### Maximum zone-centre phonon frequency without LO shift, Young's modulus and density of crystals that contain cadmium

For 10 crystals that contain cadmium, maximum zone-centre phonon frequency without LO shift, Young's modulus and density were calculated with PET-MAD-S 1.6+D3(BJ) in UPET 0.3.1, and the table gives the results.

| crystal | structure | max. phonon at Γ, no LO shift (cm⁻¹) | Young's modulus (GPa) | density (g/cm³) |
|---|---|---|---|---|
| CdHg4Te5 | R3m | 151 | 26 | 7.41 |
| Cd3HgSe2S2 | Pmm2 | 268 | 38 | 5.88 |
| Zn2Cd3Te5 | R3m | 194 | 44 | 5.77 |
| CdTe | wurtzite | 147 | 35 | 5.77 |
| Cd6Te4SeS | C222 | 241 | 36 | 5.65 |
| Mg3Cd5Te8 | Pm | 278 | 32 | 5.06 |
| MgCdHgS3 | P3m1 | 388 | 41 | 4.93 |
| NaCdF3 | cubic perovskite | 492 | 60 | 3.94 |
| Be3CdSeS3 | P3m1 | 655 | 106 | 3.78 |
| TiCdCl6 | C2 | 337 | 20 | 3.09 |

Where the density is higher, the maximum zone-centre phonon frequency without LO shift is mostly lower. The tendency fails for NaCdF3 and TiCdCl6: density 3.94 g/cm³ against 3.09 g/cm³, maximum zone-centre phonon frequency without LO shift 492 cm⁻¹ against 337 cm⁻¹. The crystal with the higher density, NaCdF3, has the higher maximum zone-centre phonon frequency without LO shift. Of all entries, CdHg4Te5 has the highest density (7.41 g/cm³) and TiCdCl6 the lowest (3.09 g/cm³). The density averages 5.93 g/cm³ among the 5 crystals that contain tellurium and 4.32 g/cm³ among the rest. Not all of these crystals are necessarily possible to make, which these calculations cannot show, and some exist only on paper.